Below are calculated maximum zone-centre phonon frequency without LO shift, density, minimum optical phonon frequency and volume per atom for 9 crystals that contain hafnium. The method throughout is MACE-MPA-0, and the code is MACE.

```
crystal     structure  max. phonon at Γ, no LO shift (cm⁻¹)  density (g/cm³)  min. optical phonon at Γ (cm⁻¹)  volume per atom (Å³)
SrSc2HfO6         R32                                 711.4              5.8                           -229.0                  12.9
ZrHf2TaN4        P3m1                                 617.6             12.4                             86.5                  11.5
Lu2MgHfO6          R3                                 642.8              8.5                            112.2                  12.6
ZrHfTa2Si4       Pmm2                                 372.8              9.2                            -41.0                  16.8
ZrHfSn2O6       Fm-3m                                 817.2              6.9                           -213.5                  14.4
Ba3HfTiO7        I4mm                                 650.3              6.7                           -255.5                  15.5
Hf3P2S3         P-62m                                 365.9              7.6                             74.7                  19.0
HfNbSiGeO8         Cm                                 721.5              5.8                           -203.7                  11.9
HfV3N4         I4/mmm                                 550.8              8.4                            -71.9                   9.5
```

Knowing the maximum zone-centre phonon frequency without LO shift of a crystal here does not tell you much about its volume per atom. No crystal in the table has a volume per atom above that of Hf3P2S3 (19.0 Å³) or below that of HfV3N4 (9.5 Å³). The table lists imaginary phonon frequencies as negative values. Where one occurs, the structure cannot be taken as stable in the form given.